For 6 crystals that contain silicon, the band gap and effective hole mass were calculated with LDA, using Quantum ESPRESSO, and the results are collected in the following table. The calculations use structures that had previously been relaxed with PBEsol.

| crystal | band gap (eV) | hole mass (mₑ) |
|---|---|---|
| SiGeO4 (Cmmm) | 3.044 | 1.261 |
| Si2GeN4 (R3m) | 2.443 | 0.869 |
| TiSi2N4 (R3m) | 1.541 | 1.025 |
| Si2GeSnO8 (Pmmm) | 2.103 | 1.444 |
| Si2SnC3 (Cmc2_1) | 2.381 | 0.639 |
| Si2GeSnO8 (P-1) | 2.461 | 1.345 |

In this table, the band gap and the effective hole mass show no clear relation. The largest effective hole mass is found for Si2GeSnO8 (Pmmm) and the smallest for Si2SnC3. With band gap values of 2.443 eV and 2.461 eV, Si2GeN4 and Si2GeSnO8 (P-1) are close in this respect. Their effective hole masses, 0.869 mₑ and 1.345 mₑ, are not. It is usual for LDA to give band gaps that are smaller than those measured.